The Young's modulus and volume per atom given here for 7 crystals of space group R-3m that contain antimony are results of PBEsol calculations run in VASP.

| crystal | Young's modulus (GPa) | volume per atom (Å³) |
|---|---|---|
| NaSbO2 | 105 | 14.2 |
| LiSbS2 | 76 | 19.7 |
| Sb | 72 | 29.9 |
| NaSbS2 | 70 | 22.4 |
| LiSbSe2 | 66 | 22.4 |
| K3Cu3Sb2 | 29 | 27.1 |
| Rb2KAu3Sb2 | 20 | 31.6 |

The values of volume per atom span from 31.6 Å³ for Rb2KAu3Sb2 down to 14.2 Å³ for NaSbO2. The volume per atom tends to fall as the Young's modulus rises across the table. Sb has a higher Young's modulus than LiSbSe2, 72 GPa against 66 GPa. Its volume per atom is nevertheless larger, 29.9 Å³ against 22.4 Å³.